Computed work function and density of states near the Fermi level for films with (010) faces that contain silicon

All work function and density of states near the Fermi level values for the 11 films with (010) faces that contain silicon below were calculated in VASP at the LDA level. The geometries were taken from an earlier relaxation with r2SCAN.

```
crystal           crystal structure    film  work function (eV)  DOS within 0.2 eV of the Fermi level (states/eV per atom)
TiSi(010)                      Cmmm   6.2 Å               3.838                                                        0.8
Zr3Ru2MoSi3(010)               Amm2  17.7 Å               4.182                                                        0.5
TiSiGe(010)                    Fdd2  10.8 Å               4.201                                                        0.7
Ti2SiGe(010)                   C2/m   9.1 Å               4.342                                                        0.9
WMoSi3Ge(010)                  Amm2   6.8 Å               4.550                                                        0.7
MoSiGe(010)                    Fdd2  11.0 Å               4.598                                                        0.7
CoNiSiGe(010)                Pmc2_1  11.6 Å               4.618                                                        0.4
Pd2SiGe(010)                 Pmc2_1  12.3 Å               4.654                                                        0.4
TiPdSi2(010)                 P2_1/m   7.0 Å               4.733                                                        0.6
CoPtSiGe(010)                Pmc2_1  18.1 Å               4.969                                                        0.3
NiSi(010)                      Pmmn  11.4 Å               5.164                                                        0.4
```

The density of states near the Fermi level and the work function tend to move in opposite directions: where the density of states near the Fermi level is higher, the work function is mostly smaller. The tendency does not hold for every pair. WMoSi3Ge(010) has the higher density of states near the Fermi level (0.7 states/eV per atom against 0.5 states/eV per atom for Zr3Ru2MoSi3(010)), yet its work function of 4.550 eV is larger than that of Zr3Ru2MoSi3(010), at 4.182 eV.

The comparison of TiPdSi2(010) with CoNiSiGe(010) yields an exception too, because the density of states near the Fermi level of TiPdSi2(010) is higher (0.6 states/eV per atom against 0.4 states/eV per atom) and yet its work function is larger, 4.733 eV as opposed to 4.618 eV for CoNiSiGe(010). The 4 crystals that contain titanium have a mean density of states near the Fermi level of 0.8 states/eV per atom, while the remaining ones average 0.5 states/eV per atom.